We collect here the band gap and effective electron mass of 13 single layers. GLLB-SC calculations in GPAW provide every value. Before these calculations, the crystal structures had been relaxed with r2SCAN.

```
crystal     band gap (eV)  electron mass (mₑ)
CdCl2                 6.7                0.55
SbAsO4                5.9                0.74
Sb2AsPO8              5.8                0.94
GeP                   2.6                0.27
Mo2SeS3               2.2                0.44
WMoSe2S2              2.1                0.38
Pb2TeS                2.0                0.28
PdS2                  1.9                0.61
W2TeSe3               1.9                0.34
ScGeBiSe4             1.8                0.28
BaIn2Te4              1.3                0.32
GeBiSbSe4             1.2                0.14
GeSnBi4Te8            0.5                0.11
```

The effective electron mass and the band gap mostly rise together in this table. One exception involves PdS2 and GeP. Although PdS2 has the larger effective electron mass, with 0.61 mₑ against 0.27 mₑ, its band gap of 1.9 eV is smaller than that of GeP, 2.6 eV. Sb2AsPO8 has the largest effective electron mass in the table, 0.94 mₑ, and GeSnBi4Te8 the smallest, 0.11 mₑ.